Calculated longitudinal speed of sound and density of crystals that contain chlorine

Calculations with vdW-DF-cx in SIESTA 5.4.2 gave longitudinal speed of sound and density for 8 crystals that contain chlorine. The results are listed below.

```
crystal                     longitudinal speed of sound (km/s)  density (g/cm³)
Cs3RbCl4 (Im-3m)                                          3.20            4.085
KHgCl3 (cubic perovskite)                                 3.90            4.080
LaYCl6 (P-6)                                              4.34            3.719
CsRb3Cl4 (Im-3m)                                          3.44            3.676
Cs3BrCl2 (Immm)                                           2.54            3.484
CsSnCl3 (cubic perovskite)                                3.46            3.417
LiNbCl6 (R-3)                                             3.77            2.855
K5ICl4 (R-3m)                                             3.51            2.290
```

- Cs3RbCl4 has the highest density in the table, 4.085 g/cm³. The lowest density belongs to K5ICl4, with 2.290 g/cm³.
- In this table, the longitudinal speed of sound does not follow the density in any clear way.
- LaYCl6 and CsRb3Cl4 have nearly the same density, 3.719 g/cm³ and 3.676 g/cm³. Their longitudinal speed of sound differs clearly: 4.34 km/s against 3.44 km/s.